Here we have calculated the work function, density of states near the Fermi level and surface energy for 7 films that contain germanium, using PBE as the method and VASP 6.6.1 as the program, and collected the results in a table.

```
crystal          crystal structure    film  work function (eV)  DOS within 0.2 eV of the Fermi level (states/eV per atom)  surface energy (J/m²)
Re2SiGe(100)                  P2_1  14.6 Å                4.50                                                       0.69                   1.82
PtGe2(100)                    Pnnm   8.7 Å                4.76                                                       0.62                   1.38
ZrNiGe2(100)                Pmn2_1   3.9 Å                4.44                                                       0.62                   1.15
Zr2Si3Ge(100)                   C2   6.7 Å                3.96                                                       0.56                   1.59
LuAuGe(11-20)               P6_3mc   4.4 Å                4.17                                                       0.41                   1.10
Pd2SiGe(001)                  P2_1  16.1 Å                4.58                                                       0.35                   0.72
Pd6SiGe2(10-10)              P-62m  11.6 Å                4.63                                                       0.31                   1.21
```

If we sort the table by work function, PtGe2(100) comes out on top with 4.76 eV, and Zr2Si3Ge(100) sits at the bottom with 3.96 eV. For these crystals, the work function varies without any clear link to the density of states near the Fermi level.